## Calculated minimum direct gaps for crystals that contain aluminium

Calculated minimum direct gaps for 10 crystals that contain aluminium (LDA, Quantum ESPRESSO). Structures were relaxed beforehand with rev-vdW-DF2. Mean atomic masses were taken from the formulae and are not outputs of the runs.

| crystal | structure | minimum direct gap (eV) | mean atomic mass (u) |
|---|---|---|---|
| AlB5P6 | Pm | 0.464 | 22.24 |
| NbAlTe4 | I222 | 0.545 | 105.05 |
| AlB5As6 | Pm | 0.564 | 44.21 |
| AlB5P2N4 | Cm | 1.180 | 16.58 |
| Al3B5N8 | Imm2 | 2.267 | 15.44 |
| AlBN2 | P-6m2 | 2.322 | 16.45 |
| AlB5N6 | Pm | 2.395 | 13.76 |
| AlBN2 | P-62m | 2.554 | 16.45 |
| AlBN2 | C2/m | 2.952 | 16.45 |
| AlB5N6 | Amm2 | 2.960 | 13.76 |

AlB5N6 (Amm2) has the largest minimum direct gap, at 2.960 eV. AlB5P6 has the smallest, at 0.464 eV. The mean atomic mass broadly runs against the minimum direct gap: a larger minimum direct gap usually comes with a lower mean atomic mass. Compare AlBN2 (P-62m) with Al3B5N8: AlBN2 (P-62m) has the larger minimum direct gap (2.554 eV against 2.267 eV) but the higher mean atomic mass (16.45 u against 15.44 u). The same happens with AlBN2 (C2/m) against AlB5N6 (Pm). AlBN2 (C2/m) shows the larger minimum direct gap, 2.952 eV to 2.395 eV, while its mean atomic mass of 16.45 u is higher than the 13.76 u of AlB5N6 (Pm). Moving one element down its group gives AlB5N6 (Pm) 2.395 eV, AlB5P6 0.464 eV, AlB5As6 0.564 eV, with the minimum direct gap changing direction along the way.